Here are maximum atomic spin moment and density of states near the Fermi level for 9 films with (010) faces. Every value was calculated with r2SCAN, using VASP. For the structures themselves, a prior relaxation with PBEsol was used.

```
crystal            crystal structure                     film  max. spin moment of an atom (μB)  DOS within 0.2 eV of the Fermi level (states/eV per atom)
Ir3Ru3Se2O10(010)                  –  10 Å, Se at the surface                             0.781                                                      0.468
NiPt2Ir(010)                       –   8 Å, Ni at the surface                             0.816                                                      1.233
TiNbO4(010)                     Pnc2                    7.0 Å                             1.047                                                      0.240
CoNiRu(010)                     Pmm2                    5.3 Å                             1.988                                                      1.374
Fe2SnSb3(010)                      –  13 Å, Sn at the surface                             2.166                                                      0.532
FeNiB2(010)                   P2_1/m                    4.5 Å                             2.170                                                      0.432
FeCo(010)                       Cmme                    7.9 Å                             2.892                                                      0.669
Zr2Ti2CrN5(010)                 Immm                    6.5 Å                             3.167                                                      0.329
NbMnP(010)                      Pnma                    7.1 Å                             3.498                                                      0.719
```

For TiNbO4(010) the density of states near the Fermi level is 0.240 states/eV per atom, the lowest in the set, whereas CoNiRu(010) reaches 1.374 states/eV per atom, the highest. No clear trend links density of states near the Fermi level to maximum atomic spin moment in this set. For the 3 entries that contain nickel, the mean density of states near the Fermi level comes to 1.013 states/eV per atom. The remaining crystals average 0.493 states/eV per atom.